Crystals of four elements: mean nearest-neighbour distance and formation energy

The table below lists the mean nearest-neighbour distance and formation energy of 8 crystals of four elements, calculated with PBE in VASP 6.6.1. No calculation is involved in the mean atomic mass, which is fixed by the chemical formula.

```json
[
  {"crystal": "SiGe2Sn3C2", "structure": "Cmm2", "mean nearest-neighbour distance (Å)": 2.18, "mean atomic mass (u)": 69, "formation energy (eV/atom)": 0.5466},
  {"crystal": "Si2Ge2PbC", "structure": "Cm", "mean nearest-neighbour distance (Å)": 2.22, "mean atomic mass (u)": 70, "formation energy (eV/atom)": 0.3269},
  {"crystal": "GePbAsN", "structure": "P3m1", "mean nearest-neighbour distance (Å)": 2.28, "mean atomic mass (u)": 92, "formation energy (eV/atom)": 0.2235},
  {"crystal": "Ga10As4PN5", "structure": "Pm", "mean nearest-neighbour distance (Å)": 2.13, "mean atomic mass (u)": 55, "formation energy (eV/atom)": -0.0982},
  {"crystal": "HfVMoSi6", "structure": "P2", "mean nearest-neighbour distance (Å)": 2.53, "mean atomic mass (u)": 55, "formation energy (eV/atom)": -0.4480},
  {"crystal": "Al5As2P2N", "structure": "R3m", "mean nearest-neighbour distance (Å)": 2.26, "mean atomic mass (u)": 36, "formation energy (eV/atom)": -0.4880},
  {"crystal": "CaZnCd2O4", "structure": "Pm", "mean nearest-neighbour distance (Å)": 2.11, "mean atomic mass (u)": 49, "formation energy (eV/atom)": -1.5584},
  {"crystal": "HfTi3S4O4", "structure": "Cmmm", "mean nearest-neighbour distance (Å)": 2.14, "mean atomic mass (u)": 43, "formation energy (eV/atom)": -2.0518}
]
```

The mean atomic mass and the formation energy show a broad tendency to go together. Crystals with a higher mean atomic mass mostly also have a higher formation energy. Against this tendency, GePbAsN has a higher mean atomic mass than SiGe2Sn3C2 (92 u and 69 u) but a lower formation energy (0.2235 eV/atom and 0.5466 eV/atom). Of all crystals listed, SiGe2Sn3C2 shows the highest formation energy (0.5466 eV/atom). At the other end of the range stands HfTi3S4O4, with -2.0518 eV/atom.